For 18 crystals with the rock-salt structure, the Fermi velocity and lattice parameter a were calculated with PBE+D3(BJ) in CP2K. The results are given below.

```
crystal  mean Fermi velocity (×10⁵ m/s)  a (Å)
InP                                7.30   5.48
NaSb                               5.37   6.15
LaTe                               8.15   6.42
LuSe                               8.87   5.57
CuTe                               9.57   5.45
LuTe                               8.32   5.98
GaSb                              11.65   5.74
SnSb                              13.54   6.13
LuS                                9.71   5.31
InTe                               9.98   6.21
SnC                                6.53   4.83
CaSi                               3.11   5.99
SnP                               14.08   5.55
AlP                                6.46   5.01
BP                                10.84   4.27
GaAs                               9.67   5.33
InAs                               8.38   5.68
GaTe                              11.59   5.85
```

In this set, the lattice parameter a does not follow the Fermi velocity in any clear way. Of the crystals in the table, SnP has the highest Fermi velocity, at 14.08 ×10⁵ m/s, and CaSi has the lowest Fermi velocity, at 3.11 ×10⁵ m/s. A mean Fermi velocity of 11.38 ×10⁵ m/s is found for the 3 crystals that contain tin. The other crystals average 8.60 ×10⁵ m/s. Moving down the group in LuS 9.71 ×10⁵ m/s, LuSe 8.87 ×10⁵ m/s, LuTe 8.32 ×10⁵ m/s, the Fermi velocity drops steadily.